Calculated values of density, mean nearest-neighbour distance and band gap for crystals of space group I-4

The density, mean nearest-neighbour distance and band gap of 7 crystals of space group I-4 were computed at the PBE level with VASP. The table below gives the results. Some of the crystals here exist only on paper, and the calculations did not indicate which of them can be made.

```
crystal	density (g/cm³)	mean nearest-neighbour distance (Å)	band gap (eV)
AlAsO4	2.69	1.715	4.247
Mg4ScNbO8	3.13	1.912	3.535
GaInCu2S4	4.46	2.345	0.321
Cu2ZnSnSe4	5.43	2.468	0.000
MgHgGeSe4	5.28	2.483	0.792
VInCd2As4	5.26	2.492	0.000
MgCu2GeTe4	5.20	2.629	0.000
```

The mean nearest-neighbour distance mostly fell as the band gap rose across the table. MgHgGeSe4 (band gap 0.792 eV, mean nearest-neighbour distance 2.483 Å) and GaInCu2S4 (band gap 0.321 eV, mean nearest-neighbour distance 2.345 Å) did not fit: the crystal with the larger band gap had the larger mean nearest-neighbour distance. Of all entries, MgCu2GeTe4 gave the largest mean nearest-neighbour distance (2.629 Å) and AlAsO4 the smallest (1.715 Å).